Calculated ionisation energy and minimum direct gap of films that contain indium

The table lists the ionisation energy and minimum direct gap of 10 films that contain indium, calculated with PBE in VASP. The calculations start from structures that had already been relaxed with r2SCAN.

| crystal | crystal structure | film | ionisation energy (eV) | minimum direct gap (eV) |
|---|---|---|---|---|
| Cs2NaInCl6(110) | Fm-3m | 14.8 Å | 6.83 | 2.901 |
| InI(001) | Cmcm | 7.0 Å | 5.26 | 2.018 |
| InP(11-20) | wurtzite | 8.3 Å | 5.37 | 1.510 |
| ScAlIn2N4(010) | Cm | 8.5 Å | 4.79 | 1.163 |
| AlIn2As3(100) | I-4m2 | 6.3 Å | 4.98 | 0.846 |
| InAs(110) | zinc blende | 10.7 Å | 4.84 | 0.641 |
| In3SbAsP(100) | Imm2 | 8.7 Å | 4.66 | 0.617 |
| AlGaIn3Sb5(11-20) | R3m | 6.8 Å | 4.68 | 0.496 |
| InN(110) | zinc blende | 10.6 Å | 5.14 | 0.442 |
| Ga3In3Sb2As4(010) | Cm | 19.2 Å | 4.51 | 0.275 |

- Cs2NaInCl6(110) shows the largest minimum direct gap in the table (2.901 eV), while Ga3In3Sb2As4(010) shows the smallest minimum direct gap (0.275 eV).
- The ionisation energy and the minimum direct gap tend to rise together in this table.
- One departure from the trend concerns InN(110) and ScAlIn2N4(010). The ionisation energy is 5.14 eV for InN(110) and 4.79 eV for ScAlIn2N4(010), while the minimum direct gap is 0.442 eV and 1.163 eV respectively, so the minimum direct gap of InN(110) is smaller.
- Of the entries, 3 contain antimony. Their minimum direct gap averages 0.463 eV, against 1.360 eV for the others.